**Computed values for films with (11-20) faces: surface energy and mean nearest-neighbour distance**

Calculated surface energy and mean nearest-neighbour distance are given for 15 films with (11-20) faces. The calculations were done with PET-MAD-S 1.6 in UPET 0.3.1.

| crystal | crystal structure | film | surface energy (J/m²) | mean nearest-neighbour distance (Å) |
|---|---|---|---|---|
| Al3Ga2As5(11-20) | R3m | 4.0 Å | 0.64 | 2.396 |
| AlCu(11-20) | R-3m | 4.1 Å | 1.54 | 2.548 |
| Al2In3P5(11-20) | R3m | 6.1 Å | 0.84 | 2.429 |
| WMoC(11-20) | P3m1 | 6.1 Å | 3.30 | 2.058 |
| Hf3N2(11-20) | R-3m | 9.7 Å | 2.57 | 2.183 |
| SrAlGa(11-20) | P-6m2 | 10.9 Å | 1.12 | 2.808 |
| Zn2SeS(11-20) | R3m | 7.9 Å | 0.46 | 2.311 |
| In3Sb2P(11-20) | P3m1 | 9.1 Å | 0.45 | 2.675 |
| In2SbAs(11-20) | R3m | 6.7 Å | 0.53 | 2.680 |
| TaC(11-20) | P6_3/mmc | 5.6 Å | 2.70 | 2.091 |
| Na3YCl6(11-20) | R-3 | 14.1 Å | 0.31 | 2.640 |
| Al3SbAs2(11-20) | P3m1 | 8.3 Å | 0.71 | 2.470 |
| Sb(11-20) | R-3m | 13.1 Å | 0.50 | 2.868 |
| TiTaCN(11-20) | R3m | 7.7 Å | 3.36 | 2.088 |
| CdPbTe2(11-20) | R-3m | 6.7 Å | 0.39 | 2.922 |

At the top of the range in mean nearest-neighbour distance stands CdPbTe2(11-20), with 2.922 Å. At the bottom stands WMoC(11-20), with 2.058 Å. In most cases, a larger mean nearest-neighbour distance goes with a lower surface energy. Exceptions may occur. SrAlGa(11-20) is an exception. Its mean nearest-neighbour distance is larger than that of Zn2SeS(11-20) (2.808 Å against 2.311 Å). Yet its surface energy, 1.12 J/m², is higher than that of Zn2SeS(11-20), 0.46 J/m².